The table lists the transverse speed of sound, Poisson's ratio and bulk modulus of 10 crystals of space group Cmcm. All values were calculated with PET-MAD-S 1.6 in UPET 0.3.1.

| crystal | transverse speed of sound (km/s) | Poisson's ratio | bulk modulus (GPa) |
|---|---|---|---|
| CsLaZnTe3 | 1.27 | 0.292 | 16.87 |
| TlCl | 1.04 | 0.330 | 18.32 |
| CsYZnTe3 | 1.62 | 0.234 | 20.64 |
| GaSb | 1.84 | 0.246 | 36.78 |
| NaGaF4 | 3.15 | 0.268 | 65.66 |
| Zn2InN | 1.77 | 0.371 | 74.39 |
| Si | 4.78 | 0.241 | 78.18 |
| MgZnHF3 | 3.38 | 0.289 | 89.12 |
| Hf3AlC | 2.81 | 0.217 | 125.70 |
| GaWB | 3.41 | 0.236 | 230.77 |

A higher transverse speed of sound usually goes with a higher bulk modulus in this table. Si goes against this. Its transverse speed of sound is higher than that of Hf3AlC (4.78 km/s against 2.81 km/s). Yet its bulk modulus is lower (78.18 GPa against 125.70 GPa).